We calculate the density, maximum zone-centre phonon frequency without LO shift, elastic constant C13 and mean nearest-neighbour distance of 13 crystals that contain tantalum with PBE in VASP 6.6.1 and collect the values in the table below. Such calculations leave open whether all these crystals can be made, and several of them exist only as calculated structures.

```
crystal     structure  density (g/cm³)  max. phonon at Γ, no LO shift (cm⁻¹)  C13 (GPa)  mean nearest-neighbour distance (Å)
TaNb2          I4/mmm           11.192                                190.85      140.7                               2.8587
TaNb2AlW4      P4/mmm           13.967                                283.48      182.9                               2.7842
TaWMoN3            R3           13.241                                539.14      217.2                               2.2010
Ba2TiTaO6      P4/mmm            7.276                                578.56       92.8                               2.1905
Ta2Nb3N5        P-6m2           10.787                                599.38      136.9                               2.2338
Ta6CN2           P312           15.258                                675.73      185.3                               2.1710
Li2TaCo3O8       R-3m            5.986                                689.55       79.9                               1.9319
ZrTa2N3         P-62m           11.478                                699.78      137.2                               2.1564
Ca2TaAlO6      P4/mmm            5.371                                790.33       93.8                               2.0543
RbNaTa2O6      P4/mmm            7.217                                830.96       74.7                               2.1661
Li2TaAsO6         R-3            6.138                                839.17      117.4                               1.8963
Li2TaNbO6        P4/m            5.506                                856.94       50.0                               2.0642
LaTaSi2O8       I-4m2            5.776                               1008.03      120.0                               1.7550
```

Of all entries, TaWMoN3 reaches the highest elastic constant C13 (217.2 GPa), while Li2TaNbO6 stays at the lowest (50.0 GPa). In most pairs of crystals, the one with the higher density also has the higher elastic constant C13. Ba2TiTaO6 breaks the pattern relative to LaTaSi2O8. Its density is higher (7.276 g/cm³ against 5.776 g/cm³), and still its elastic constant C13 is lower (92.8 GPa against 120.0 GPa). The 7 crystals that contain oxygen have a mean elastic constant C13 of 89.8 GPa, the others one of 166.7 GPa.